## Density and mean nearest-neighbour distance of crystals that contain tantalum

The table lists density and mean nearest-neighbour distance for 10 crystals that contain tantalum. All values were calculated with r2SCAN+D3(BJ)+SOC in the unnamed plane-wave code.

| crystal | structure | density (g/cm³) | mean nearest-neighbour distance (Å) |
|---|---|---|---|
| Ta2C | R-3m | 15.05 | 2.17 |
| Ba2LaTaO6 | C2/m | 7.15 | 2.17 |
| Ta5NbC3 | P31m | 13.93 | 2.18 |
| TaNb7N8 | P-6m2 | 9.30 | 2.20 |
| Ta7NbN8 | P-6m2 | 14.55 | 2.20 |
| Ta3WC4 | Pm-3m | 14.89 | 2.21 |
| Ta3NbC4 | Pm-3m | 12.87 | 2.23 |
| Ta3B2 | P4/mbm | 15.11 | 2.23 |
| TaV2 | cubic Laves | 10.69 | 2.64 |
| Ta2Mo3 | I4/mmm | 13.31 | 2.73 |

No clear relation between the density and the mean nearest-neighbour distance is seen in this table.